Below are the substitution energy and change in volume per atom of 10 point defects in crystals that contain mercury. Every value was computed with PET-OMat-S using UPET.

| crystal | crystal structure | defect | substitution energy (eV) | change in volume (%) |
|---|---|---|---|---|
| AlInHgSe2S2 | C2 | Ga-doped, cell of 35 atoms | -0.713 | -1.542 |
| CdHg5SeS5 | P3m1 | Br-doped, cell of 36 atoms | -0.673 | 1.855 |
| Mn2HgSn | Pmmm | Al-doped, cell of 32 atoms | -0.617 | -2.208 |
| HgCdTe2 | R3m | Al-doped, cell of 28 atoms | -0.526 | -0.954 |
| Cd3Hg3Te4Se2 | Cm | I-doped, cell of 24 atoms | 0.071 | 3.586 |
| Mg2Hg | Pnma | Sn-doped, cell of 24 atoms | 0.198 | 1.511 |
| HgSiN2 | R3m | Ga-doped, cell of 28 atoms | 0.657 | 1.270 |
| CdHgTeS | P-4m2 | P-doped, cell of 32 atoms | 1.131 | -0.166 |
| Zn5HgSe3S3 | P3m1 | Sb-doped, cell of 36 atoms | 1.865 | 2.022 |
| Zn3CdHg2S6 | P3m1 | B-doped, cell of 36 atoms | 2.831 | -1.674 |

We see no consistent pattern between the change in volume per atom and the substitution energy among these entries. In this set, Ga-doped AlInHgSe2S2 has the lowest substitution energy, at -0.713 eV, and B-doped Zn3CdHg2S6 the highest substitution energy, at 2.831 eV.

All defects are taken as neutral, with energies referred to the pure elements for any atoms added or removed.